## Calculated elastic constant C44 and volume per atom of crystals of two elements

The table below lists the elastic constant C44 and volume per atom of 12 crystals of two elements. I calculate all values with r2SCAN+SOC in the unnamed code.

| crystal | structure | C44 (GPa) | volume per atom (Å³) |
|---|---|---|---|
| ZrIr3 | Cu3Au type | 209.6 | 15.5 |
| NbC | rock salt | 175.8 | 11.3 |
| NbZn2 | cubic Laves | 92.7 | 14.7 |
| HfMo2 | cubic Laves | 79.8 | 17.9 |
| ReO3 | ReO3 type | 74.9 | 13.1 |
| TcO3 | ReO3 type | 73.3 | 13.0 |
| HfZn2 | cubic Laves | 69.2 | 16.1 |
| Al2Mo | P6/mmm | 66.0 | 15.0 |
| ZrZn2 | cubic Laves | 59.1 | 16.5 |
| LuIn3 | Cu3Au type | 27.5 | 23.7 |
| SnTe | rock salt | 17.9 | 32.3 |
| CdSe | wurtzite | 12.9 | 28.8 |

As a rule, though not a strict one, a crystal with a larger volume per atom has a lower elastic constant C44. Against this tendency, ZrIr3 has a larger volume per atom than TcO3 (15.5 Å³ against 13.0 Å³) and yet a higher elastic constant C44 (209.6 GPa against 73.3 GPa). The elastic constant C44 is highest for ZrIr3, at 209.6 GPa, and lowest for CdSe, at 12.9 GPa.